# Fermi velocity and degree of spin polarisation near the Fermi level in crystals of two elements

The table holds the Fermi velocity and degree of spin polarisation near the Fermi level of 12 crystals of two elements. All values are my own calculations with PBE, run in PySCF 2.15.1. The geometries come from an earlier relaxation with PBEsol.

```
crystal	structure	mean Fermi velocity (×10⁵ m/s)	degree of spin polarisation (%)
GaFe3	Cu3Au type	2.868	35.02
GdS	rock salt	9.701	7.57
Fe3Si	Cu3Au type	2.645	62.13
CoPt	WC type	3.896	62.64
ErSc	WC type	0.631	73.77
CoH3	ReO3 type	1.878	78.74
CrSb	NiAs type	4.975	26.32
CoF3	ReO3 type	2.169	70.02
HoBi	rock salt	0.347	97.60
DyMg	CsCl type	0.503	85.84
DyAs	rock salt	0.674	94.67
FeGe	zinc blende	2.540	69.39
```

On the whole, the degree of spin polarisation near the Fermi level is lower where the Fermi velocity is higher. CoPt does not fit this: its Fermi velocity is higher than that of GaFe3 (3.896 ×10⁵ m/s against 2.868 ×10⁵ m/s), yet its degree of spin polarisation near the Fermi level is higher (62.64 % against 35.02 %). HoBi has the highest degree of spin polarisation near the Fermi level in the table, 97.60 %, and GdS the lowest, 7.57 %.